Below are elastic constant C44, Poisson's ratio, bulk modulus and Debye temperature for 14 crystals of space group Pm-3m. The values come from SevenNet-l3i5 calculations run in SevenNet 0.13.0.

```
crystal   C44 (GPa)  Poisson's ratio  bulk modulus (GPa)  elastic Debye temperature (K)
Hf3InN4          77           0.3383              275.84                         417.96
Mn4N             55           0.2871              176.66                         521.91
MgZn3Se4         35           0.2991               68.45                         292.12
Sr3MgO           19           0.2647               31.14                         243.91
YB6              18           0.3733              174.63                         565.92
Zr3NbN4          85           0.3039              252.14                         572.98
Ti3NbN4          96           0.3208              300.61                         694.74
AlFe3C           59           0.3181              199.99                         542.73
Sc3ZnO           36           0.3126               86.25                         382.48
VFe3N            53           0.3411              151.32                         410.60
Hf3NbN4          73           0.3335              270.89                         424.01
La3SnO           15           0.3763               61.42                         173.96
MgSc3O           44           0.3357              100.99                         433.05
La3ScO           16           0.3588               61.59                         201.22
```

The bulk modulus ranges from 31.14 GPa for Sr3MgO to 300.61 GPa for Ti3NbN4. Bulk modulus and elastic constant C44 tend to rise together. A higher bulk modulus usually comes with a higher elastic constant C44. Against the trend, YB6 has a higher bulk modulus than Sc3ZnO, 174.63 GPa against 86.25 GPa, and an elastic constant C44 that is lower, 18 GPa against 36 GPa. Split the table into the 3 crystals that contain niobium and the rest. The mean bulk modulus is 274.55 GPa in the first group and 126.21 GPa in the second. Compare Mn4N (bulk modulus 176.66 GPa, elastic constant C44 55 GPa) with YB6 (bulk modulus 174.63 GPa, elastic constant C44 18 GPa). Close in the first, clearly apart in the second. No steady trend in bulk modulus appears down the group: Ti3NbN4 300.61 GPa, Zr3NbN4 252.14 GPa, Hf3NbN4 270.89 GPa.